We calculated the density, lattice parameter a and elastic constant C11 of 10 crystals of the CsCl type with PBE in VASP 6.6.1. The table reports the results.

| crystal | density (g/cm³) | a (Å) | C11 (GPa) |
|---|---|---|---|
| KCl | 2.2 | 3.8352 | 47.8 |
| MgTi | 3.2 | 3.3576 | 82.8 |
| CuRu | 10.6 | 2.9570 | 229.7 |
| NiGe | 8.3 | 2.9771 | 156.3 |
| AlCu | 5.6 | 2.9945 | 103.8 |
| YHg | 9.3 | 3.7268 | 90.5 |
| CaHg | 7.3 | 3.8016 | 54.5 |
| FeRh | 9.7 | 3.0062 | 260.3 |
| NbMo | 9.3 | 3.2273 | 378.9 |
| LiMg | 1.3 | 3.4287 | 36.3 |

The density ranges from 1.3 g/cm³ for LiMg to 10.6 g/cm³ for CuRu. Crystals with a higher elastic constant C11 tend to have a higher density as well. One exception is NbMo. Its elastic constant C11 of 378.9 GPa exceeds the 229.7 GPa of CuRu, but its density (9.3 g/cm³) is lower than that of CuRu (10.6 g/cm³).